The following table gives the mean nearest-neighbour distance, surface energy and ionisation energy for 18 films that contain aluminium. These values come from PBEsol calculations carried out in VASP.

| crystal | crystal structure | film | mean nearest-neighbour distance (Å) | surface energy (J/m²) | ionisation energy (eV) |
|---|---|---|---|---|---|
| InAlN2(010) | Cm | 5.0 Å | 1.91 | 1.829 | 5.27 |
| AlGa2As2P(010) | Cm | 7.9 Å | 2.37 | 0.775 | 5.24 |
| GaAlP2(11-20) | P3m1 | 9.6 Å | 2.33 | 0.845 | 5.63 |
| AlAuS3(010) | Cc | 22.5 Å | 2.30 | 0.312 | 6.03 |
| Al2Ga2InSb5(11-20) | R3m | 8.8 Å | 2.67 | 0.531 | 4.69 |
| Al6SbAs2P3(100) | C2 | 12.0 Å | 2.40 | 0.857 | 5.28 |
| Al2InP3(100) | Imm2 | 5.9 Å | 2.37 | 0.933 | 5.54 |
| AlInSbP(11-20) | R3m | 6.3 Å | 2.50 | 0.495 | 5.00 |
| AlGaCu2O4(001) | Pnnm | 5.8 Å | 1.83 | 1.164 | 4.90 |
| Sc2AlN3(100) | C2/m | 9.2 Å | 2.04 | 3.013 | 4.09 |
| Al2BiAs(11-20) | P3m1 | 6.4 Å | 2.52 | 0.488 | 4.72 |
| GaAlSb2(11-20) | R3m | 13.0 Å | 2.65 | 0.600 | 4.66 |
| AlIn4Sb3As2(010) | Cm | 8.9 Å | 2.62 | 0.482 | 4.80 |
| AlGaInN3(001) | P2_1 | 9.8 Å | 1.90 | 2.022 | 6.15 |
| AlN(001) | rock salt | 10.1 Å | 2.01 | 1.553 | 4.85 |
| YSc2AlN4(010) | Cm | 6.3 Å | 1.97 | 2.344 | 3.73 |
| GaAlN2(11-20) | R3m | 4.7 Å | 1.84 | 2.271 | 5.41 |
| Al2InSb3(100) | Imm2 | 4.4 Å | 2.66 | 0.481 | 5.04 |

Crystals with a larger mean nearest-neighbour distance tend to have a lower surface energy. The trend does not hold for Sc2AlN3(100) and AlGaCu2O4(001). Although the mean nearest-neighbour distance of Sc2AlN3(100) is larger (2.04 Å compared with 1.83 Å), its surface energy is higher, at 3.013 J/m² against 1.164 J/m². Crystals that contain nitrogen, 6 in number, have a mean surface energy of 2.172 J/m², whereas the others have one of 0.664 J/m².